Computed change in volume per atom and distance to the site's neighbours for a set of point defects in crystals that contain tin

For 11 point defects in crystals that contain tin, the table reports the change in volume per atom and distance to the site's neighbours. All entries come from CHGNet 0.3.0+D3(BJ) calculations that we run in the chgnet package.

```
crystal    crystal structure                      defect  change in volume (%)  mean distance to neighbours (Å)
ZrSnS4                  P3m1                      25% Sb                   4.6                           2.9700
ZnSnN2                   R3m  Ag-doped, cell of 28 atoms                   1.3                           2.2293
HfSnSe4                P-3m1  Br-doped, cell of 24 atoms                   1.2                           2.9192
TiSnS4                 P-3m1                    6.25% Cl                   1.1                           2.7509
Sn2SeS3                   Cm                    8.33% Cl                   0.8                           2.7738
ZrSnSe2S2               P3m1  Sb-doped, cell of 24 atoms                   0.6                           2.6816
HfSnSe3S                P3m1  As-doped, cell of 24 atoms                   0.4                           2.6860
HfZn2SnO6                 R3  Sb-doped, cell of 40 atoms                   0.2                           2.0269
SrSnS3                  Pnma                      25% In                   0.1                           2.6343
Sn3Se4S2               P-3m1   P-doped, cell of 36 atoms                  −0.2                           2.5930
Ge3Sn3N8                  Pm  Al-doped, cell of 28 atoms                  −0.7                           1.8834
```

The change in volume per atom ranges from −0.7 % for Al-doped Ge3Sn3N8 to 4.6 % for ZrSnS4 with 25% Sb. The change in volume per atom and the distance to the site's neighbours follow a common trend: where the change in volume per atom is larger, the distance to the site's neighbours is usually larger too. One exception is Ag-doped ZnSnN2: its change in volume per atom is larger than that of As-doped HfSnSe3S (1.3 % against 0.4 %), yet its distance to the site's neighbours is smaller (2.2293 Å against 2.6860 Å). Another exception involves P-doped Sn3Se4S2 and Sb-doped HfZn2SnO6. Here Sb-doped HfZn2SnO6 shows the larger change in volume per atom, 0.2 % against −0.2 %, and nevertheless a smaller distance to the site's neighbours, 2.0269 Å against 2.5930 Å for P-doped Sn3Se4S2.